Density and mean nearest-neighbour distance in crystals of four elements, calculated values

The table holds 13 crystals of four elements. It lists their density and mean nearest-neighbour distance. UPET 0.3.1 was used to compute these with PET-OMat-S. Mean atomic mass is taken from the formula. It is not part of the computed results.

```
crystal      structure  density (g/cm³)  mean atomic mass (u)  mean nearest-neighbour distance (Å)
La2BeSb2S        P-6m2            4.466                    94                                 2.72
Zn2Hg3Te4Se         Cm            6.756                   132                                 2.69
CeCuAgGe2        I-4m2            7.904                    91                                 2.66
HfTiSi3Ge           C2            6.747                    64                                 2.62
ZnCdHgSe3       C222_1            6.089                   103                                 2.60
Co4Ru2WMo         Amm2           11.966                    90                                 2.56
Zr2Fe4SnC       P4/mmm            8.325                    67                                 2.55
Ta4NbMo3C6          Pm           11.593                    84                                 2.16
ZrTi2N2O          I4mm            5.965                    38                                 2.13
ZrHf2Ti5N4        Amm2            7.513                    62                                 2.12
AlGaIn2N4           Pm            5.907                    48                                 1.99
NbVBi2O8         I-4m2            6.150                    57                                 1.91
KAlSiO4           P6_3            2.507                    23                                 1.85
```

The mean nearest-neighbour distance ranges from 1.85 Å to 2.72 Å. The low end is KAlSiO4. The high end is La2BeSb2S. Crystals with a larger mean nearest-neighbour distance mostly have a higher mean atomic mass as well. This is a tendency, not a strict rule. An exception: CeCuAgGe2 has a mean nearest-neighbour distance of 2.66 Å, above the 2.60 Å of ZnCdHgSe3. Its mean atomic mass, 91 u, is lower than the 103 u of ZnCdHgSe3. Ta4NbMo3C6 and ZrTi2N2O have nearly the same mean nearest-neighbour distance, 2.16 Å and 2.13 Å. Their mean atomic mass differs clearly, 84 u against 38 u.